The table lists the volume per atom, density and band gap of 10 crystals of space group Cmmm, calculated at the r2SCAN+rVV10 level with the unnamed code. The mean atomic mass is not a computed quantity but follows directly from the chemical formula.

| crystal | volume per atom (Å³) | density (g/cm³) | band gap (eV) | mean atomic mass (u) |
|---|---|---|---|---|
| MgBeC4 | 11.2 | 2.0 | 2.348 | 13.6 |
| RbKAl2Cl8 | 25.8 | 2.5 | 4.439 | 38.5 |
| RbKAl2F8 | 13.1 | 3.5 | 8.171 | 27.5 |
| RbKAl2Br8 | 31.8 | 3.6 | 2.881 | 68.1 |
| TaVO5 | 17.0 | 4.3 | 0.000 | 44.6 |
| SrCo2O3 | 12.8 | 5.5 | 0.000 | 42.2 |
| SnSiO4 | 9.8 | 6.0 | 3.073 | 35.1 |
| Zr2VWO8 | 12.0 | 6.3 | 0.000 | 45.4 |
| VRu2WO8 | 10.4 | 7.5 | 0.000 | 47.1 |
| TaRe | 16.0 | 19.0 | 0.000 | 183.6 |

Crystals with a higher density tend to have a smaller band gap. A counterexample is given by RbKAl2F8 and MgBeC4. With a density of 3.5 g/cm³, RbKAl2F8 exceeds MgBeC4 (2.0 g/cm³) in this respect, but its band gap, 8.171 eV, is larger than the 2.348 eV found for MgBeC4. Another deviation is found for SnSiO4 relative to TaVO5. Despite a higher density (6.0 g/cm³ versus 4.3 g/cm³), SnSiO4 has a band gap of 3.073 eV, which is larger than the 0.000 eV obtained for TaVO5. Averaged over the 3 crystals that contain rubidium, the band gap is 5.164 eV. The other crystals average 0.774 eV.